### Change in volume per atom, distance to the site's neighbours and substitution energy of titanium-doped crystals that contain nitrogen

The following table gives the change in volume per atom, distance to the site's neighbours and substitution energy for 7 titanium-doped crystals that contain nitrogen. Every entry is the result of a PET-OMat-S calculation performed with UPET 0.3.1.

```
crystal,crystal structure,defect,change in volume (%),mean distance to neighbours (Å),substitution energy (eV)
InN,wurtzite,"Ti-doped, cell of 36 atoms",-1.20,1.98,-3.1
YAl3N4,C2/m,"Ti-doped, cell of 32 atoms",1.33,2.13,-0.8
Sc5GaN6,P-3m1,"Ti-doped, cell of 48 atoms",-0.80,2.17,0.3
TaMoN2,P-6m2,"Ti-doped, cell of 36 atoms",-0.70,2.21,-1.4
HfNbN2,P-6m2,"Ti-doped, cell of 36 atoms",-0.84,2.23,0.0
ZrN,rock salt,"Ti-doped, cell of 32 atoms",-1.14,2.25,0.4
YScInN3,Imm2,"Ti-doped, cell of 54 atoms",-0.87,2.25,-3.7
```

Between distance to the site's neighbours and substitution energy the table shows no evident connection. The highest substitution energy in the table belongs to Ti-doped ZrN and the lowest to Ti-doped YScInN3. The defect energies here assume that any atom added or removed is exchanged with its pure element. The defects themselves are neutral.